### Films that contain germanium: calculated work function and density of states near the Fermi level

This table collects WC results for the work function and density of states near the Fermi level of 6 films that contain germanium. I performed the calculations with PySCF. For the crystal structures, I relied on a prior relaxation performed with PBEsol.

```
crystal           crystal structure                    film  work function (eV)  DOS within 0.2 eV of the Fermi level (states/eV per atom)
TaGeAs(0001)                      –  9 Å, As at the surface                4.52                                                       0.41
WMoSi2Ge2(100)                 C2/m                  12.0 Å                4.48                                                       0.55
TaAlGe(0001)                      –  9 Å, Al at the surface                4.35                                                       0.62
TaSiGe(0001)                      –  9 Å, Si at the surface                4.58                                                       0.76
TaGe2(0001)                       –  9 Å, Ge at the surface                4.43                                                       0.80
HfTa2Si4Ge2(001)               C222                   6.7 Å                4.55                                                       0.85
```

Within this table, the density of states near the Fermi level and the work function appear to be unrelated. In terms of density of states near the Fermi level, HfTa2Si4Ge2(001) (0.85 states/eV per atom) and TaGeAs(0001) (0.41 states/eV per atom) mark the two ends of the set.